Below you'll find band gaps of 12 crystals of space group Cmcm that contain oxygen, as calculated with PBEsol in SIESTA 5.4.2. Structures came from an earlier relaxation with PBE. Mean atomic masses are taken from the formulas rather than calculated.

| crystal | band gap (eV) | mean atomic mass (u) |
|---|---|---|
| Y2HfO5 | 4.23 | 54.5 |
| SrHfO3 | 3.83 | 62.8 |
| La3NbO7 | 2.84 | 56.5 |
| Y3NbO7 | 2.79 | 42.9 |
| TaCrO4 | 1.18 | 49.5 |
| NbCrO4 | 0.90 | 34.8 |
| VCrO4 | 0.51 | 27.8 |
| Fe4O5 | 0.00 | 33.7 |
| CrCoO4 | 0.00 | 29.2 |
| CrBiO4 | 0.00 | 54.2 |
| Cr4O5 | 0.00 | 32.0 |
| Mn4O5 | 0.00 | 33.3 |

The band gap goes up steadily along VCrO4 0.51 eV, NbCrO4 0.90 eV, TaCrO4 1.18 eV, as one element moves down its group. Mostly, the crystals with a higher mean atomic mass also show a larger band gap. Not every crystal follows the trend. For Fe4O5 the mean atomic mass is 33.7 u, higher than the 27.8 u of VCrO4, and still its band gap (0.00 eV) is smaller than that of VCrO4 (0.51 eV). With mean atomic mass values of 54.5 u and 54.2 u, Y2HfO5 and CrBiO4 are nearly matched, whereas their band gap comes out at 4.23 eV and 0.00 eV. The 6 crystals that contain chromium have a mean band gap of 0.43 eV, the others one of 2.28 eV.

Band gaps calculated with PBEsol are usually smaller than measured ones.